Below are 17 crystals that contain germanium with their minimum direct gap and mean nearest-neighbour distance, calculated with PBEsol using SIESTA 5.4.2.

| crystal | minimum direct gap (eV) | mean nearest-neighbour distance (Å) |
|---|---|---|
| La2MgGeO6 (R-3) | 4.37 | 2.0284 |
| SiGeO4 (P6_3) | 4.28 | 1.6476 |
| GeC (zinc blende) | 3.80 | 1.9906 |
| GeO2 (P3_121) | 3.03 | 1.7781 |
| Ca2TiGeN4 (I-4) | 2.84 | 2.0241 |
| Si3Ge3N8 (Imm2) | 1.96 | 1.8677 |
| ZnGeO3 (Pnma) | 1.73 | 1.9362 |
| MgGeP2 (Pna2_1) | 1.55 | 2.3909 |
| Cd2WGeO6 (R3) | 1.53 | 1.9937 |
| GeSe2 (I-42d) | 1.33 | 2.4128 |
| Hf5GeN8 (Pm) | 1.28 | 2.0001 |
| MgZn2GeO4 (Ima2) | 1.22 | 1.9861 |
| MgCdGe2O4 (P4mm) | 1.17 | 2.0550 |
| Si5Ge (C2/m) | 0.54 | 2.3660 |
| Ge4PbTe2Se3 (R3m) | 0.41 | 2.8402 |
| Si2GePbO8 (P3m1) | 0.39 | 1.6975 |
| ZnIn2GeO6 (I4/m) | 0.38 | 1.9602 |

The mean nearest-neighbour distance and the minimum direct gap show no clear relation in this table. La2MgGeO6 and MgCdGe2O4 have nearly the same mean nearest-neighbour distance (2.0284 Å and 2.0550 Å) but clearly different minimum direct gap (4.37 eV and 1.17 eV).